The table lists the calculated work function and density of states near the Fermi level of 12 films with (110) faces that contain niobium. All values were obtained with PBEsol in VASP. The crystal structures were relaxed beforehand with PBE.

```
crystal        crystal structure                     film  work function (eV)  DOS within 0.2 eV of the Fermi level (states/eV per atom)
Ta2Nb3(110)                    –  12 Å, Ta at the surface               4.824                                                      1.559
NbW2Si6(110)                C2/m                    8.6 Å               4.799                                                      0.440
NbW(110)                       –    9 Å, W at the surface               4.772                                                      0.869
NbAlRu2(110)             Heusler                    4.4 Å               4.697                                                      0.845
ScNbRu2(110)                   –   9 Å, Nb at the surface               4.653                                                      0.778
NbAl3Pt2(110)             Pmc2_1                    7.4 Å               4.608                                                      0.528
Nb(110)                        –  12 Å, Nb at the surface               4.600                                                      1.425
TiNbRu2(110)                   –   9 Å, Nb at the surface               4.598                                                      0.618
NbN(110)             zinc blende                   11.8 Å               4.370                                                      0.543
Nb3Ag2(110)                    –  12 Å, Ag at the surface               4.161                                                      0.976
TiNb(110)                      –   9 Å, Ti at the surface               4.072                                                      1.811
TiNbCN(110)               P4/mmm                    4.4 Å               3.135                                                      0.414
```

Of the crystals listed, TiNb(110) has the highest density of states near the Fermi level (1.811 states/eV per atom) and TiNbCN(110) the lowest density of states near the Fermi level (0.414 states/eV per atom). For the crystals in the table, the work function gives no clear indication of the density of states near the Fermi level. Although the work functions of NbAl3Pt2(110) and Nb(110) are almost equal, at 4.608 eV and 4.600 eV, their densities of states near the Fermi level are clearly different, at 0.528 states/eV per atom and 1.425 states/eV per atom.